**Calculated maximum atomic spin moment and density of states near the Fermi level of crystals of space group P4/mmm**

The following table holds results for 7 crystals of space group P4/mmm, namely their maximum atomic spin moment and density of states near the Fermi level. These were computed with r2SCAN in VASP 6.6.1. The crystal structures used here were relaxed beforehand with PBEsol. Unlike the other columns, the mean atomic mass needs no calculation, since it is fixed by the formula alone.

```
crystal    max. spin moment of an atom (μB)  DOS within 0.2 eV of the Fermi level (states/eV per atom)  mean atomic mass (u)
NbFePb2O6                              4.04                                                      0.109                  65.9
Sr2VFeO6                               3.52                                                      0.206                  37.8
MnCu3N                                 3.43                                                      0.279                  51.9
Mn2Co2N                                3.11                                                      0.624                  48.3
Fe6CoPt                                2.94                                                      0.410                  73.6
Mn4Al5Fe                               2.66                                                      0.625                  41.1
NiPt                                   0.89                                                      0.996                 126.9
```

At 0.996 states/eV per atom, the density of states near the Fermi level of NiPt is the highest in this set, while NbFePb2O6 has the lowest density of states near the Fermi level, 0.109 states/eV per atom. Across most of the table, the crystals with a higher density of states near the Fermi level are the ones with a smaller maximum atomic spin moment. This does not hold for Mn2Co2N and Fe6CoPt. Although Mn2Co2N has the higher density of states near the Fermi level of the two (0.624 states/eV per atom against 0.410 states/eV per atom), its maximum atomic spin moment is larger, at 3.11 μB against 2.94 μB. If only the 4 crystals that contain iron are considered, the mean density of states near the Fermi level is 0.337 states/eV per atom. The remaining crystals give a mean of 0.633 states/eV per atom.